Calculated densities of states at the Fermi level of crystals of space group Imm2

For 8 crystals of space group Imm2, SIESTA 5.4.2 calculations at the PBE level give the densities of states at the Fermi level shown below. The geometries come from an earlier relaxation with PBEsol. Mean atomic masses are fixed by the formulas and need no calculation.

| crystal | mean atomic mass (u) | DOS at the Fermi level (states/eV per atom) |
|---|---|---|
| Nb2TeC | 81 | 0.332 |
| Nb2SeC | 69 | 0.222 |
| HfNb3N4 | 64 | 0.421 |
| VCoCu | 58 | 0.714 |
| Nb2CS | 57 | 0.221 |
| Nb3CrN4 | 48 | 0.367 |
| Nb3VN4 | 48 | 0.132 |
| TiNb3N4 | 48 | 0.453 |

Here mean atomic mass says little about density of states at the Fermi level. Mean atomic mass barely separates VCoCu from Nb2CS (58 u, 57 u). Density of states at the Fermi level does: 0.714 states/eV per atom against 0.221 states/eV per atom. Density of states at the Fermi level ranges from 0.132 states/eV per atom for Nb3VN4 to 0.714 states/eV per atom for VCoCu. The 3 entries that contain carbon average 0.258 states/eV per atom in density of states at the Fermi level, against 0.417 states/eV per atom for all other entries.